Here are formation energy and minimum direct gap for 7 crystals of space group P-6m2. Every value was calculated with optB88-vdW, using CP2K 2026.2.

| crystal | formation energy (eV/atom) | minimum direct gap (eV) |
|---|---|---|
| WTeSe | -0.2529 | 0.227 |
| ZnPbS2 | -0.6016 | 0.561 |
| ZnPbTe2 | -0.2301 | 0.699 |
| ZnSnS2 | -0.5786 | 0.701 |
| YPbAsI2 | -0.7199 | 0.746 |
| Mo2SeS3 | -0.9934 | 0.838 |
| ScPbAsI2 | -0.7084 | 0.896 |

ScPbAsI2 has the largest minimum direct gap here (0.896 eV), and WTeSe the smallest (0.227 eV). By and large, the minimum direct gap is smaller for crystals whose formation energy is higher. Against the tendency, ZnPbTe2 and WTeSe stand the other way round in minimum direct gap: ZnPbTe2 has the higher formation energy (-0.2301 eV/atom vs. -0.2529 eV/atom), but a minimum direct gap of 0.699 eV, which is larger than 0.227 eV.